# Results for crystals that contain titanium: longitudinal speed of sound, c-axis Drude plasma energy and elastic constant C13

This memo covers 12 crystals that contain titanium. For each, longitudinal speed of sound, c-axis Drude plasma energy and elastic constant C13 were calculated with PBEsol, using the unnamed code.

| crystal | structure | longitudinal speed of sound (km/s) | c-axis Drude plasma energy (eV) | C13 (GPa) |
|---|---|---|---|---|
| Ti2MoCN2 | I4/mmm | 9.24 | 3.0 | 127.2 |
| Ti2AlMo | P4/mmm | 6.28 | 3.5 | 99.7 |
| Ti2GaMo | P4/mmm | 5.78 | 3.5 | 104.7 |
| TiAl2Rh | P-6m2 | 6.51 | 3.5 | 106.7 |
| HfTiC2 | P4/mmm | 7.32 | 3.6 | 106.6 |
| TiAlCoCu | P4mm | 6.29 | 3.6 | 136.5 |
| Hf2TiC3 | P-3m1 | 6.84 | 3.7 | 137.4 |
| Ti2Ru3W | P4/mmm | 6.06 | 4.0 | 199.4 |
| Ti3C2N | P-3m1 | 10.37 | 4.4 | 141.8 |
| TiTa2Ru3 | P4/mmm | 5.38 | 5.8 | 210.9 |
| TiMo2 | CdI2 type | 6.01 | 6.3 | 179.5 |
| HfTi2N3 | P-3m1 | 7.82 | 6.9 | 189.4 |

HfTi2N3 has the highest c-axis Drude plasma energy in the table, at 6.9 eV. Ti2MoCN2 has the lowest, at 3.0 eV. Crystals with a higher c-axis Drude plasma energy mostly have a higher elastic constant C13 as well. Ti2AlMo and Ti2MoCN2 go against this. Ti2AlMo has the higher c-axis Drude plasma energy (3.5 eV against 3.0 eV), yet its elastic constant C13 is lower: 99.7 GPa against 127.2 GPa. The same kind of exception occurs for TiMo2 and Ti2Ru3W. TiMo2 has the higher c-axis Drude plasma energy, 6.3 eV compared with 4.0 eV. Its elastic constant C13, however, is lower, 179.5 GPa compared with 199.4 GPa.